## Calculated elastic constant C33 and maximum zone-centre phonon frequency without LO shift: crystals that contain barium

The table lists elastic constant C33 and maximum zone-centre phonon frequency without LO shift for 9 crystals that contain barium. All values were calculated with MACE-MPA-0 in MACE.

| crystal | structure | C33 (GPa) | max. phonon at Γ, no LO shift (cm⁻¹) |
|---|---|---|---|
| Ba3Zr2TiO9 | P-3m1 | 265.5 | 748.8 |
| BaLi2O2 | I4_1/amd | 125.9 | 734.2 |
| BaTi3O6 | P4/mmm | 283.4 | 728.4 |
| BaAlInO4 | R3m | 242.2 | 722.0 |
| Ba3HfSnO7 | I4mm | 214.4 | 624.9 |
| Ba3ZnP2O | P4/mmm | 123.5 | 437.6 |
| BaAlCdSi2 | P3m1 | 78.9 | 283.3 |
| BaMnBiP | I4/mmm | 70.9 | 258.9 |
| BaPbP | P-6m2 | 62.1 | 150.3 |

The maximum zone-centre phonon frequency without LO shift and the elastic constant C33 tend to rise together in this table. The tendency fails for BaLi2O2 and BaAlInO4. The maximum zone-centre phonon frequency without LO shift is 734.2 cm⁻¹ for BaLi2O2 and 722.0 cm⁻¹ for BaAlInO4. The elastic constant C33 is 125.9 GPa for BaLi2O2 and 242.2 GPa for BaAlInO4, so that of BaLi2O2 is lower. The maximum zone-centre phonon frequency without LO shift ranges from 150.3 cm⁻¹ for BaPbP to 748.8 cm⁻¹ for Ba3Zr2TiO9. Split the table by whether the crystals contain oxygen. The 6 that do have a mean maximum zone-centre phonon frequency without LO shift of 666.0 cm⁻¹. The others have a mean of 230.8 cm⁻¹. Compare Ba3Zr2TiO9 and BaLi2O2. Their maximum zone-centre phonon frequency without LO shift is almost equal: 748.8 cm⁻¹ and 734.2 cm⁻¹. Their elastic constant C33 is not: 265.5 GPa and 125.9 GPa.